Table of formation energy and volume per atom for crystals that contain arsenic

Values of formation energy and volume per atom for 11 crystals that contain arsenic are given below. They were computed with Quantum ESPRESSO 7.5 using LDA.

```
crystal      structure  formation energy (eV/atom)  volume per atom (Å³)
Mo2As2O           R-3m                       -0.25                  19.1
MnAs              Pnma                       -0.28                  13.2
GaIn3As4         P-43m                       -0.22                  25.9
Al4AsP3           Amm2                       -0.57                  20.6
Hf3Si3As8         Imm2                       -0.19                  21.0
In6SbAs3N2        P3m1                        0.06                  23.7
Al3AsP2           P3m1                       -0.55                  20.8
In4AsP3            R3m                       -0.21                  25.3
Zr10SiSb6As      P-31m                       -0.93                  20.1
SrCaAsBr        P4/mmm                       -1.67                  27.1
Y4AsP3           Pm-3m                       -1.69                  21.9
```

The largest value of formation energy belongs to In6SbAs3N2 (0.06 eV/atom), the smallest to Y4AsP3 (-1.69 eV/atom). The values of volume per atom give no clear indication of formation energy here. Densities from LDA are usually slightly too high, because its volumes are slightly smaller than measured.